For 18 crystals with the spinel structure I calculated the net spin moment per atom and mean nearest-neighbour distance with PBEsol, using VASP, and collected the results in the table below. The mean atomic mass column needs no calculation at all, since the formula fixes it.

```
crystal,net moment per atom (μB),mean nearest-neighbour distance (Å),mean atomic mass (u)
Mn2CoO4,1.000,1.915,33.3
TiCo2O4,0.857,1.900,32.8
MgCr2Se4,0.857,2.522,63.5
ZnCr2O4,0.857,1.975,33.3
ZnCr2Se4,0.856,2.458,69.3
ZnCr2S4,0.854,2.332,42.5
Lu2MnS4,0.714,2.467,76.2
Mn2NiS4,0.655,2.178,42.4
GeNi2O4,0.571,1.866,36.3
Ni2SiO4,0.571,1.775,29.9
Fe2CuO4,0.429,1.914,34.2
AlNi2O4,0.429,1.856,29.8
Fe2GeC4,0.368,1.920,33.2
Al2NiO4,0.286,1.917,25.2
Cr2FeO4,0.285,1.959,32.0
CdNi2O4,0.283,1.977,42.0
CaTi2S4,0.252,2.503,37.7
Ni2CuO4,0.103,1.921,35.0
```

On the whole, mean nearest-neighbour distance and mean atomic mass rise together here. Where the mean nearest-neighbour distance is larger, the mean atomic mass is usually higher as well. Compare Cr2FeO4 with GeNi2O4. Although Cr2FeO4 has the larger mean nearest-neighbour distance, 1.959 Å against 1.866 Å, its mean atomic mass of 32.0 u is lower than that of GeNi2O4, 36.3 u. If you sort by mean nearest-neighbour distance, MgCr2Se4 comes out on top with 2.522 Å and Ni2SiO4 at the bottom with 1.775 Å. The series ZnCr2O4 1.975 Å, ZnCr2S4 2.332 Å, ZnCr2Se4 2.458 Å swaps a single element for the next one down its group, and the mean nearest-neighbour distance increases every time. With a mean nearest-neighbour distance of 2.522 Å for MgCr2Se4 and 2.503 Å for CaTi2S4, the two are close in that respect, yet the mean atomic mass is quite different (63.5 u versus 37.7 u).